# Crystals that contain indium and their calculated mean nearest-neighbour distance and minimum direct gap

These 17 crystals that contain indium are listed with their mean nearest-neighbour distance and minimum direct gap, which we calculated with PBEsol in VASP 6.6.1. No calculation is needed for the mean atomic mass, since the formula fixes it.

| crystal | mean nearest-neighbour distance (Å) | minimum direct gap (eV) | mean atomic mass (u) |
|---|---|---|---|
| CsInS2 (R-3m) | 2.8494 | 1.957 | 78.0 |
| LaInTeO (R3m) | 2.6315 | 1.615 | 99.3 |
| K2LiInCl6 (P4/mmm) | 2.6307 | 1.657 | 41.3 |
| Al3InSb3As (Cm) | 2.5947 | 0.323 | 79.5 |
| Al2GaIn2As5 (Imm2) | 2.4900 | 0.513 | 72.8 |
| AlGaInP3 (Pmm2) | 2.3987 | 1.213 | 50.7 |
| Al2Ga2InP5 (Imm2) | 2.3827 | 1.324 | 46.3 |
| Ba2TaInO6 (P4/mmm) | 2.1803 | 1.947 | 66.6 |
| Sc2AlInN4 (C2/m) | 2.1581 | 1.777 | 36.0 |
| AlIn2N3 (Cc) | 1.9806 | 0.692 | 49.8 |
| AlGaIn2N4 (P2_1) | 1.9625 | 0.774 | 47.8 |
| Ga3In3WO12 (R3) | 1.9485 | 2.307 | 48.9 |
| Zn2Al3InO8 (R-3m) | 1.9478 | 2.899 | 32.5 |
| InCuW2O8 (P2) | 1.9020 | 0.682 | 56.2 |
| InB2N3 (P3m1) | 1.6162 | 0.475 | 29.7 |
| GaInH6N2F6 (Cm) | 1.4744 | 4.809 | 20.8 |
| InHO2 (Pmn2_1) | 1.4328 | 1.972 | 37.0 |

Crystals with a larger mean nearest-neighbour distance tend to have a higher mean atomic mass as well, though not in every case. Compare K2LiInCl6 and InCuW2O8. The mean nearest-neighbour distance of K2LiInCl6 is larger (2.6307 Å against 1.9020 Å), but its mean atomic mass is lower (41.3 u against 56.2 u).